This table summarizes calculated values of shear modulus, mean nearest-neighbour distance, maximum zone-centre phonon frequency without LO shift and minimum optical phonon frequency for 14 crystals that contain gold. Each value comes from PET-OMat-S, as implemented in UPET 0.3.1.

| crystal | structure | shear modulus (GPa) | mean nearest-neighbour distance (Å) | max. phonon at Γ, no LO shift (cm⁻¹) | min. optical phonon at Γ (cm⁻¹) |
|---|---|---|---|---|---|
| Mn6AlAuC2 | P4/mmm | 76 | 2.087 | 671.25 | 98.1 |
| Ni2AuSn | P4/mmm | 42 | 2.707 | 206.78 | 64.2 |
| ScGaAu | P6_3mc | 40 | 2.705 | 241.62 | 66.0 |
| CuAuSn2 | Pnnm | 34 | 2.717 | 203.76 | 50.7 |
| Nd2GaAu2Bi | P-6m2 | 32 | 2.916 | 157.30 | −74.6 |
| Sm2AgAuSb4 | P-4m2 | 30 | 3.030 | 145.97 | 41.8 |
| Mn2NiAuSb2 | R3m | 29 | 2.591 | 222.70 | 54.9 |
| InNiAu2 | P4/mmm | 28 | 2.879 | 163.00 | 51.7 |
| Cu5AuSn6 | C2/m | 28 | 2.642 | 205.36 | 44.0 |
| Cu5Au2 | C2/m | 25 | 2.582 | 217.91 | 62.0 |
| AuPd3Sn4 | C2/m | 18 | 2.760 | 188.20 | 51.4 |
| Au3PdSn4 | P2/m | 16 | 2.801 | 182.44 | 29.9 |
| Na2Au2GePb | Cm | 15 | 2.807 | 180.05 | 39.3 |
| FeAu3 | Cu3Au type | 12 | 2.877 | 146.52 | 66.1 |

In most cases, a crystal with a higher maximum zone-centre phonon frequency without LO shift than another has a smaller mean nearest-neighbour distance. Among the departures from this tendency is ScGaAu. Its maximum zone-centre phonon frequency without LO shift of 241.62 cm⁻¹ exceeds the 217.91 cm⁻¹ of Cu5Au2, whereas its mean nearest-neighbour distance (2.705 Å) is larger than the 2.582 Å found for Cu5Au2. At one end of the range stands Sm2AgAuSb4, with a mean nearest-neighbour distance of 3.030 Å, and at the other Mn6AlAuC2, with 2.087 Å. The table reports imaginary phonon frequencies as negative numbers. Wherever such a value appears, the structure is not stable in the form that was computed. These results do not establish that each crystal can actually be made. Some of the structures considered exist only on paper.